**Crystals that contain rubidium: maximum zone-centre phonon frequency without LO shift, static permittivity and band gap**

Calculated maximum zone-centre phonon frequency without LO shift, static permittivity and band gap for 9 crystals that contain rubidium are given in the table. The calculations used PBEsol as implemented in the unnamed code.

```
crystal            structure  max. phonon at Γ, no LO shift (cm⁻¹)  static relative permittivity  band gap (eV)
RbF                rock salt                                 146.9                             7          5.626
RbLuAsI                  R3m                                 170.9                            12          1.929
ThRbCuS3                Cmcm                                 339.4                            11          1.928
RbZnF3      cubic perovskite                                 367.8                             8          3.723
RbMgF3      cubic perovskite                                 400.8                             6          7.136
RbBiF6                   R-3                                 535.2                             7          3.136
Rb4NbGaF12             P-3m1                                 656.4                             7          3.410
Rb4TaGaF12             P-3m1                                 672.4                             7          4.279
RbNbO3                  P4mm                                 844.1                            30          1.656
```

In this set of crystals, the maximum zone-centre phonon frequency without LO shift and the band gap do not appear to be related in any clear way. Band gaps calculated with PBEsol are usually smaller than measured ones.